## Point defects in crystals that contain scandium with their computed distance to the site's neighbours, substitution energy and change in volume per atom

This entry collects 14 point defects in crystals that contain scandium. For each one, the distance to the site's neighbours, substitution energy and change in volume per atom were calculated with PET-OMat-S, and the runs were done in UPET.

| crystal | crystal structure | defect | mean distance to neighbours (Å) | substitution energy (eV) | change in volume (%) |
|---|---|---|---|---|---|
| LuSc2F9 | Cmmm | Bi-doped, cell of 24 atoms | 2.2459 | 6.49 | 6.21 |
| Sc4InN5 | C2/m | Se-doped, cell of 30 atoms | 2.5475 | 2.56 | 5.06 |
| ScTaO4 | P2/c | Bi-doped, cell of 24 atoms | 2.1378 | 7.69 | 2.45 |
| ScAlN2 | R-3m | C-doped, cell of 28 atoms | 2.1570 | 3.72 | 1.04 |
| Sc2Si2O7 | C2/m | In-doped, cell of 33 atoms | 2.2093 | 5.09 | 0.85 |
| ScRu | CsCl type | Zr-doped, cell of 32 atoms | 2.7664 | -0.61 | 0.27 |
| Sc3InN | Pm-3m | Pb-doped, cell of 35 atoms | 3.1782 | 0.33 | 0.12 |
| YSc2InN4 | I4/mmm | Hf-doped, cell of 32 atoms | 2.2768 | -0.14 | -0.04 |
| ScAl | CsCl type | Zr-doped, cell of 32 atoms | 2.9320 | 0.27 | -0.04 |
| ScZnAlO4 | R3m | Li-doped, −3% biaxial strain in the (0001) plane, cell of 28 atoms | 1.9600 | 0.32 | -0.47 |
| ScNi2 | cubic Laves | Ta-doped, cell of 24 atoms | 2.8524 | 1.07 | -0.77 |
| Sc3InB | Pm-3m | C-doped, cell of 35 atoms | 2.2871 | -1.53 | -1.21 |
| Mg2ScGa3O8 | Cm | Al-doped, cell of 28 atoms | 1.8656 | -2.99 | -1.32 |
| Sc5InN6 | Cmmm | Ti-doped, cell of 24 atoms | 2.1827 | 0.58 | -1.66 |

At 6.21 %, Bi-doped LuSc2F9 tops the table in change in volume per atom, while Ti-doped Sc5InN6 sits at the bottom with -1.66 %. By and large, the change in volume per atom and the substitution energy rise together here: where the change in volume per atom is larger, the substitution energy is usually higher too. A case that breaks the pattern is Zr-doped ScRu. Its change in volume per atom of 0.27 % is larger than the -0.77 % of Ta-doped ScNi2, and yet its substitution energy, at -0.61 eV, is lower than the 1.07 eV of Ta-doped ScNi2.

These are neutral defects. Any atom added or removed is taken from or given to the pure element.